# Electron affinity and minimum direct gap across films with (11-20) faces that contain oxygen

Here are 12 films with (11-20) faces that contain oxygen. Their electron affinity and minimum direct gap were calculated with PBEsol in Quantum ESPRESSO.

```
crystal               crystal structure                    film  electron affinity (eV)  minimum direct gap (eV)
SrGeTeO6(11-20)                    P312                   5.1 Å                    4.12                    1.980
MgZnO2(11-20)                      R-3m                   4.5 Å                    4.02                    0.363
AlInCdO4(11-20)                     R3m                   6.6 Å                    4.81                    1.417
YScO3(11-20)                        R3c                   5.5 Å                    2.51                    3.466
SrMg4PbC2O2(11-20)                    –  8 Å, Pb at the surface                    3.40                    0.524
ZnHgO2(11-20)                      P3m1                   8.3 Å                    5.22                    0.994
K3Ca3C3S2O7F3(11-20)                  –   8 Å, S at the surface                    2.11                    3.462
Mg5Zn3Sn2O10(11-20)                   –  8 Å, Sn at the surface                    2.69                    2.611
AlInO3(11-20)                       R3c                   5.2 Å                    4.81                    1.673
MgScGaO4(11-20)                     R3m                   8.2 Å                    2.66                    3.080
MgBeO2(11-20)                      P3m1                  10.5 Å                    1.76                    3.564
La2ScAlO6(11-20)                    R-3                   8.3 Å                    2.32                    3.716
```

La2ScAlO6(11-20) has the largest minimum direct gap (3.716 eV), MgZnO2(11-20) the smallest (0.363 eV). A larger minimum direct gap usually goes with a smaller electron affinity.

One exception is AlInO3(11-20). Its minimum direct gap is larger than that of SrMg4PbC2O2(11-20) (1.673 eV vs 0.524 eV), but its electron affinity is larger (4.81 eV vs 3.40 eV). AlInCdO4(11-20) is likewise an exception. Compared with MgZnO2(11-20), it has the larger minimum direct gap (1.417 eV against 0.363 eV), while its electron affinity (4.81 eV) is larger than that of MgZnO2(11-20) (4.02 eV). Mean minimum direct gap: 3.421 eV for the 3 crystals that contain scandium, 1.843 eV for the others.